Listed here are 9 films that contain scandium with their mean nearest-neighbour distance and work function. These are calculated values, obtained with PBEsol in the unnamed code, not measurements.

| crystal | crystal structure | film | mean nearest-neighbour distance (Å) | work function (eV) |
|---|---|---|---|---|
| ScGa3C3(11-20) | P-6m2 | 5.1 Å | 1.98 | 4.01 |
| ScTaC2(11-20) | R-3m | 9.5 Å | 2.13 | 3.68 |
| ScIn3C3(11-20) | P-6m2 | 5.7 Å | 2.14 | 4.49 |
| Sc3InN4(11-20) | R-3m | 4.8 Å | 2.17 | 3.70 |
| YSc2N3(110) | – | 9 Å, Y at the surface | 2.20 | 3.26 |
| MgSc2N(10-10) | P6_3/mmc | 5.5 Å | 2.35 | 3.21 |
| Sc6In2O(111) | Fm-3m | 10.3 Å | 2.40 | 3.90 |
| Sc6As2S(110) | C2/m | 10.6 Å | 2.59 | 3.41 |
| La3Sc(100) | Imm2 | 3.6 Å | 3.44 | 2.74 |

The work function ranges from 2.74 eV for La3Sc(100) to 4.49 eV for ScIn3C3(11-20). The work function and the mean nearest-neighbour distance tend to run in opposite directions here. Where the work function is larger, the mean nearest-neighbour distance is mostly smaller.

One exception is Sc6In2O(111). Its work function is larger than that of ScTaC2(11-20) (3.90 eV against 3.68 eV), yet its mean nearest-neighbour distance is larger (2.40 Å against 2.13 Å). Of the crystals listed, 3 contain carbon. Their mean work function is 4.06 eV, while that of the others is 3.37 eV.